**Computed values of volume per atom, density and lattice parameter c for crystals of space group I4mm that contain carbon**

Using LDA in VASP, the volume per atom, density and lattice parameter c were calculated for 7 crystals of space group I4mm that contain carbon, and these values make up the table below.

| crystal | volume per atom (Å³) | density (g/cm³) | c (Å) |
|---|---|---|---|
| Ti2VC2N | 9.1 | 5.60 | 12.59 |
| Ta2Nb5WC2N6 | 10.4 | 11.14 | 17.74 |
| TiTaNbC3 | 10.5 | 9.42 | 13.12 |
| TaNbCrC3 | 10.2 | 9.86 | 12.92 |
| Ti2NbC2N | 10.0 | 6.30 | 12.88 |
| HfTaNbC3 | 11.2 | 12.08 | 13.41 |
| HfTi2C2N | 10.4 | 8.34 | 12.98 |

In most cases, the crystals with a higher density are also the ones whose lattice parameter c is larger, so the two properties tend to rise together. An example that breaks the trend is TaNbCrC3, whose density of 9.86 g/cm³ is higher than the 9.42 g/cm³ of TiTaNbC3, but whose lattice parameter c of 12.92 Å is smaller than the 13.12 Å of TiTaNbC3. The two ends of the range of lattice parameter c are Ta2Nb5WC2N6, with the largest lattice parameter c of 17.74 Å, and Ti2VC2N, with the smallest lattice parameter c of 12.59 Å. The 4 crystals that contain titanium have a mean lattice parameter c of 12.89 Å, compared with 14.69 Å for the rest.